We calculate the lattice parameter b and minimum optical phonon frequency of 6 crystals of space group P2/c with r2SCAN in VASP and collect the values in the table below.

\begin{tabular}{lrr}
\hline
crystal & b (Å) & min. optical phonon at Γ (cm⁻¹) \\
\hline
LaTaO4 & 5.72 & 102.4 \\
AgAuTe4 & 4.60 & 42.8 \\
NbGaO4 & 5.58 & 134.8 \\
ScNbO4 & 5.69 & 140.3 \\
NbInO4 & 5.80 & 119.0 \\
NbAlO4 & 5.45 & 156.7 \\
\hline
\end{tabular}

AgAuTe4 shows the lowest minimum optical phonon frequency, 42.8 cm⁻¹, and NbAlO4 the highest, 156.7 cm⁻¹. Sorting by the minimum optical phonon frequency leaves the lattice parameter b without any clear pattern. The series NbAlO4 156.7 cm⁻¹, NbGaO4 134.8 cm⁻¹, NbInO4 119.0 cm⁻¹ replaces one element by the next heavier member of its group, and the minimum optical phonon frequency decreases each time.